All values of formation energy and Young's modulus in the table refer to 11 crystals that contain nitrogen and were computed with UPET 0.3.1 at the PET-MAD-S 1.6 level. The present calculations say nothing about whether all of these crystals can be made, and some have so far been described only on paper.

| crystal | formation energy (eV/atom) | Young's modulus (GPa) |
|---|---|---|
| Ga3In2As4N (R3m) | −0.2893 | 94.07 |
| LaN (rock salt) | −1.6519 | 192.97 |
| TiMo3N2 (Imm2) | −0.6644 | 287.62 |
| LuScInN3 (I4mm) | −1.4178 | 315.27 |
| Zr2Hf3N5 (C2/m) | −1.9472 | 331.01 |
| Ti2Nb2CN3 (I4/mmm) | −1.4231 | 343.16 |
| ZrHfTi3N5 (Imm2) | −1.9353 | 356.00 |
| ScTi2N3 (Immm) | −2.0686 | 401.30 |
| TaMo3N4 (P2/m) | −0.6750 | 413.43 |
| TiWCN (Pmm2) | −0.7579 | 526.60 |
| B8PN7 (Pm) | −0.9690 | 707.69 |

The formation energy is highest for Ga3In2As4N (−0.2893 eV/atom) and lowest for ScTi2N3 (−2.0686 eV/atom). The data do not reveal a clear dependence of the formation energy on the Young's modulus.